The table lists the density and Fermi velocity of 11 crystals that contain tantalum, calculated with LDA in VASP.

```
crystal,structure,density (g/cm³),mean Fermi velocity (×10⁵ m/s)
Ta2MnFe,P4/mmm,14.5,3.3
TaC,WC type,14.3,3.9
TaCuRu2,Heusler,13.5,3.2
ZrTa2Fe,P4/mmm,12.9,3.3
TaMoN2,P-6m2,12.6,3.7
TaNbN2,P4/mmm,12.1,8.6
TaVN,P3m1,11.7,4.8
ZrTaN2,P-6m2,11.5,4.6
TaVTe2,R-3m,10.7,3.1
TiTaCN,R3m,10.5,6.9
Li2ScTa,Pmm2,5.6,3.3
```

Density and Fermi velocity do not appear to be linked in any clear way here. Ta2MnFe and Li2ScTa mark the two ends of the range in density, with 14.5 g/cm³ and 5.6 g/cm³. For TaVTe2 the density is 10.7 g/cm³, for TiTaCN it is 10.5 g/cm³, almost the same. The Fermi velocity, by contrast, is 3.1 ×10⁵ m/s for TaVTe2 and 6.9 ×10⁵ m/s for TiTaCN.